How crystals that contain tellurium compare in band gaps

Calculations with PBE+SOC in the unnamed code supply the band gaps of 6 crystals that contain tellurium, which the following table sets side by side. Unlike the other columns, the mean atomic mass needs no calculation beyond the formula itself.

```
crystal     structure  band gap (eV)  mean atomic mass (u)
NbTe2       CdI2 type           0.00                   116
BiTe3             R3m           0.00                   148
ZnTe      zinc blende           1.00                    96
BaTe        rock salt           1.39                   132
BeTe      zinc blende           1.73                    68
Li2Te    antifluorite           2.24                    47
```

Crystals with a higher mean atomic mass mostly have a smaller band gap. The trend does not hold for BaTe and NbTe2. The mean atomic mass of BaTe (132 u) exceeds that of NbTe2 (116 u), while the band gap of BaTe (1.39 eV) is larger than the 0.00 eV of NbTe2.